Calculations with MACE-MPA-0, run in MACE 0.3.16, provide the mean nearest-neighbour distance and transverse speed of sound of the 11 crystals of space group P3m1 below.

| crystal | mean nearest-neighbour distance (Å) | transverse speed of sound (km/s) |
|---|---|---|
| ScAl2GaN4 | 1.94 | 4.27 |
| MgZn2O3 | 2.00 | 3.05 |
| TiCrC | 2.02 | 3.92 |
| Mg4TeSe2S | 2.59 | 2.26 |
| TaNbAsP | 2.55 | 3.33 |
| AlGa2P2N | 2.18 | 3.51 |
| TaNb3SiC3 | 2.27 | 3.80 |
| CoCuPd | 2.56 | 2.59 |
| Ni6Ru2Si3Ge | 2.39 | 1.87 |
| Ti3Ta3Al2C4 | 2.26 | 3.88 |
| Al4Ga2As5P | 2.46 | 2.96 |

No crystal here exceeds ScAl2GaN4 in transverse speed of sound (4.27 km/s), and none falls below Ni6Ru2Si3Ge (1.87 km/s). Crystals with a higher transverse speed of sound tend to have a smaller mean nearest-neighbour distance, though not in every case. One exception involves TaNb3SiC3 and MgZn2O3. The transverse speed of sound of TaNb3SiC3 (3.80 km/s) exceeds that of MgZn2O3 (3.05 km/s), while its mean nearest-neighbour distance (2.27 Å) is larger than that of MgZn2O3 (2.00 Å). A further exception involves TaNbAsP and Ni6Ru2Si3Ge: TaNbAsP has the higher transverse speed of sound (3.33 km/s against 1.87 km/s), yet its mean nearest-neighbour distance of 2.55 Å is larger than the 2.39 Å of Ni6Ru2Si3Ge. A mean transverse speed of sound of 3.87 km/s holds for the 3 crystals that contain carbon, against 2.98 km/s for the rest.